The following data cover 8 films that contain aluminium. Their work function and surface energy were calculated with PBE, using GPAW 26.7.0.

\begin{tabular}{lrrrr}
\hline
crystal & crystal structure & film & work function (eV) & surface energy (J/m²) \\
\hline
YAlPd(10-10) & P-62m & 6.2 Å & 2.94 & 1.33 \\
ZnAl3(111) & Cu3Au type & 11.6 Å & 4.06 & 0.75 \\
Al3Ag(111) & Cu3Au type & 9.4 Å & 4.08 & 0.56 \\
Sc2AlAs3(001) & Immm & 11.5 Å & 4.18 & 1.04 \\
AlCu4(10-11) & R-3m & 9.2 Å & 4.23 & 1.20 \\
MgAl2Cu(001) & Cmcm & 14.2 Å & 4.29 & 1.38 \\
AlGaBiSb(11-20) & R3m & 6.7 Å & 4.52 & 0.43 \\
AlPt(110) & P4/mmm & 9.1 Å & 4.79 & 0.85 \\
\hline
\end{tabular}

Of the crystals listed, AlPt(110) has the largest work function (4.79 eV) and YAlPd(10-10) the smallest work function (2.94 eV). There is no evident connection here between work function and surface energy.